The table below gives the formation energy and density of 16 crystals of space group Pmmm, calculated with PBEsol in VASP.

```
crystal     formation energy (eV/atom)  density (g/cm³)
MnFe2Ni5                        -0.020             8.81
MgScB4                          -0.517             3.23
Nb2GaRh                         -0.412             9.59
SrCaZrMoO6                      -2.857             5.23
Ti2AlGa                         -0.471             5.19
HfTi2SiS8                       -1.062             4.00
ZrNb3O8                         -2.813             5.76
MnCoNi5Ir                        0.000            11.15
BaLaAu10                        -0.324            14.58
CoNi2Mo                          0.036             9.84
Y3ScGa2N6                       -1.156             5.90
ZnCu3                           -0.055             8.98
FeCu2Mo                          0.253             9.45
Al4CoNi2Ir                      -0.720             8.18
Y3Sc4AlN8                       -1.798             5.02
Zr2HfMoSi4                      -0.463             7.18
```

At 14.58 g/cm³, the density of BaLaAu10 is the highest in the table. That of MgScB4, at 3.23 g/cm³, is the lowest. The density and the formation energy tend to rise together: crystals with a higher density mostly show a higher formation energy.

An exception can be seen in ZrNb3O8, whose density (5.76 g/cm³) is higher than that of MgScB4 (3.23 g/cm³), while its formation energy (-2.813 eV/atom) is lower than that of MgScB4 (-0.517 eV/atom). The tendency does not hold for BaLaAu10 and FeCu2Mo either. Of these two, BaLaAu10 has the higher density (14.58 g/cm³ versus 9.45 g/cm³), and yet its formation energy of -0.324 eV/atom is lower than that of FeCu2Mo, which is 0.253 eV/atom.